Overview of crystals that contain antimony with calculated volume per atom and formation energy

The values in this table come from optB86b-vdW calculations in VASP and cover the volume per atom and formation energy of 10 crystals that contain antimony. The mean atomic mass in the table follows from the formula and is not a calculated result.

| crystal | volume per atom (Å³) | formation energy (eV/atom) | mean atomic mass (u) |
|---|---|---|---|
| AlGaInBiSb4 (I-4) | 34.4 | 0.0568 | 113.4 |
| SnBiSbSe4 (R3m) | 27.7 | -0.3808 | 109.3 |
| TaCd2SbAs4 (Pmm2) | 28.5 | 0.1225 | 103.4 |
| AlGaIn2Sb4 (I-42m) | 32.4 | -0.0875 | 101.7 |
| NbCd2SbAs4 (Pmm2) | 28.5 | 0.0986 | 92.4 |
| AlInSbP (P3m1) | 27.4 | -0.1374 | 73.6 |
| GaBSbAs (R3m) | 20.8 | 0.0761 | 69.3 |
| AlGaSbP (P222_1) | 24.8 | -0.2632 | 62.4 |
| AlGaSbP (P3m1) | 24.7 | -0.2753 | 62.4 |
| BSbN2 (P-6m2) | 12.2 | 1.4354 | 40.1 |

AlGaInBiSb4 has the largest volume per atom in the table, at 34.4 Å³, and BSbN2 the smallest, at 12.2 Å³. Where the mean atomic mass is higher, the volume per atom is mostly larger too. The tendency does not hold between SnBiSbSe4 and AlGaIn2Sb4: the mean atomic mass is 109.3 u for SnBiSbSe4 and 101.7 u for AlGaIn2Sb4, but the volume per atom is 27.7 Å³ for SnBiSbSe4 and 32.4 Å³ for AlGaIn2Sb4, so SnBiSbSe4 has the smaller volume per atom. Averaged over the 3 crystals that contain indium, the volume per atom is 31.4 Å³, compared with 23.9 Å³ for the rest.